Using Quantum ESPRESSO at the PBE+D3(BJ) level, we obtained the density, density of states near the Fermi level and mean nearest-neighbour distance of 11 crystals of space group P-3m1, as listed below. The column of mean atomic masses follows from the composition alone and required no calculation.

\begin{tabular}{lrrrr}
\hline
crystal & density (g/cm³) & mean atomic mass (u) & DOS within 0.2 eV of the Fermi level (states/eV per atom) & mean nearest-neighbour distance (Å) \\
\hline
AlBP2 & 2.760 & 25 & 0.32 & 2.09 \\
Ga2SeS2 & 4.175 & 57 & 0.39 & 2.32 \\
AlBAs2 & 4.480 & 47 & 0.34 & 2.17 \\
In2SeS2 & 4.571 & 75 & 0.37 & 2.50 \\
CaGe2Sn2 & 5.481 & 85 & 0.28 & 2.86 \\
CdCu2SiO4 & 5.870 & 41 & 0.44 & 2.00 \\
As2TeC2 & 6.243 & 60 & 0.23 & 2.09 \\
In2Te3 & 6.714 & 122 & 0.45 & 2.94 \\
Li2Ag4O3 & 7.298 & 55 & 0.48 & 2.17 \\
CdAg2GeO4 & 7.447 & 58 & 0.34 & 2.20 \\
CdAu2GeO4 & 9.876 & 80 & 0.54 & 2.19 \\
\hline
\end{tabular}

Crystals with a higher mean atomic mass tend to have a larger mean nearest-neighbour distance as well. One departure from this trend involves As2TeC2 and Ga2SeS2: although the mean atomic mass of As2TeC2 is higher (60 u versus 57 u), its mean nearest-neighbour distance, 2.09 Å, is smaller than that of Ga2SeS2, 2.32 Å. At 2.94 Å, the mean nearest-neighbour distance of In2Te3 is the largest in the table. That of CdCu2SiO4, 2.00 Å, is the smallest.